Below are 11 crystals of two elements. For each one, MACE calculations at the MACE-MPA-0 level give the bulk modulus and density shown.

| crystal | structure | bulk modulus (GPa) | density (g/cm³) |
|---|---|---|---|
| Rh2Ru | Immm | 312 | 12.043 |
| HfC | rock salt | 288 | 12.580 |
| Ni3Si | Cu3Au type | 210 | 7.869 |
| FeCo3 | P-3m1 | 150 | 8.537 |
| CuPd | CsCl type | 144 | 10.217 |
| HgF2 | fluorite | 95 | 8.691 |
| Ga4Fe | Im-3m | 92 | 6.657 |
| SrSi2 | CdI2 type | 65 | 3.413 |
| MgSe | rock salt | 62 | 4.122 |
| Al4Ge | R-3m | 48 | 2.380 |
| Li9Pb4 | P6_3/mmc | 24 | 5.542 |

HfC has the highest density in the table, 12.580 g/cm³, and Al4Ge has the lowest, 2.380 g/cm³. As the density rises, the bulk modulus tends to rise too. CuPd does not fit this tendency: its density is higher than that of Ni3Si (10.217 g/cm³ against 7.869 g/cm³), yet its bulk modulus is lower, 144 GPa against 210 GPa.